## Results for crystals that contain sulfur: calculated minimum direct gaps

Listed below are the minimum direct gaps of 16 crystals that contain sulfur, as obtained from calculations at the r2SCAN+rVV10 level with VASP. All structures were first relaxed using r2SCAN+D3(BJ), and the present calculations were performed on these relaxed structures. The mean atomic mass requires no calculation of the kind reported here, since it is fixed by the chemical formula.

| crystal | minimum direct gap (eV) | mean atomic mass (u) |
|---|---|---|
| ZrSeS (P2/m) | 0.96 | 67.42 |
| W4Se7S (P3m1) | 1.12 | 110.02 |
| MoTeS (P6_3mc) | 1.48 | 85.20 |
| HfSn2SeS5 (P3m1) | 1.59 | 72.80 |
| Pt3SnS8 (C2/m) | 1.47 | 80.04 |
| ZrHfS4 (C2/m) | 1.23 | 66.33 |
| HfSnS4 (P2/m) | 1.13 | 70.91 |
| W2SeS3 (P-3m1) | 1.17 | 90.47 |
| Sb2S3 (Pnma) | 1.56 | 67.94 |
| MoSeS (Cm) | 1.51 | 68.99 |
| Al8Te4Se3S (P3m1) | 1.63 | 62.20 |
| SnBiPS6 (R3) | 1.01 | 61.22 |
| MoSeS (R3m) | 1.68 | 68.99 |
| Zr3Se2S4 (P-1) | 1.45 | 62.21 |
| SbSI (Pnma) | 1.97 | 93.57 |
| PtSeS (P-3m1) | 0.74 | 102.04 |

With a minimum direct gap of 1.97 eV, SbSI stands at the top of the set. PtSeS stands at the bottom, with 0.74 eV. For the crystals listed, mean atomic mass and minimum direct gap appear to be unrelated, at least in any clear way. With mean atomic mass values of 67.42 u and 67.94 u, ZrSeS and Sb2S3 are almost indistinguishable in this respect, whereas their minimum direct gap values, 0.96 eV and 1.56 eV, are clearly distinct.